### Films with (010) faces: electron affinity, band gap and ionisation energy

Below you will find 12 films with (010) faces. Their electron affinity, band gap and ionisation energy were computed with PBE+D3(BJ) in GPAW. The geometries come from an earlier relaxation with PBEsol.

```
crystal          crystal structure    film  electron affinity (eV)  band gap (eV)  ionisation energy (eV)
GeSnO4(010)                   Cmmm   9.8 Å                    6.11            0.9                    6.99
Si2GeN4(010)                P2_1/m   4.4 Å                    5.17            0.7                    5.90
AlGaInSb3(010)                Imm2   8.9 Å                    3.99            0.6                    4.61
MgGeAs2(010)                Pna2_1   4.2 Å                    4.04            1.3                    5.35
AlGa2N3(010)                  Imm2   4.7 Å                    4.00            1.4                    5.36
SiGeO4(010)                   Cmmm   9.2 Å                    5.43            2.1                    7.50
MgSnO2(010)                 P2_1/m   7.0 Å                    2.86            1.7                    4.58
Sb4Te5Se(010)                   Cm   8.5 Å                    3.85            0.8                    4.62
Li3AlGa2O6(010)               C2/m   4.3 Å                    3.18            2.1                    5.23
Al3GaP4(010)                    Cm   9.6 Å                    3.84            1.8                    5.62
BiSb3Te5Se(010)                 Cm   8.5 Å                    3.77            0.8                    4.54
AlIn2P3(010)                  Imm2  12.2 Å                    3.87            1.3                    5.21
```

The highest ionisation energy in the table belongs to SiGeO4(010) (7.50 eV). The lowest ionisation energy belongs to BiSb3Te5Se(010) (4.54 eV). On the whole, a higher ionisation energy goes with a larger electron affinity in this table. Expect some exceptions.

Not every pair follows this. For Li3AlGa2O6(010) the ionisation energy is 5.23 eV and the electron affinity is 3.18 eV. For AlGaInSb3(010) they are 4.61 eV and 3.99 eV. So the higher ionisation energy here comes with the smaller electron affinity. Al3GaP4(010) is also an exception when compared with MgGeAs2(010). Its ionisation energy is higher, 5.62 eV compared with 5.35 eV, while its electron affinity is smaller, 3.84 eV compared with 4.04 eV. Averaged over the 4 crystals that contain germanium, the ionisation energy is 6.44 eV, compared with 4.97 eV for the rest.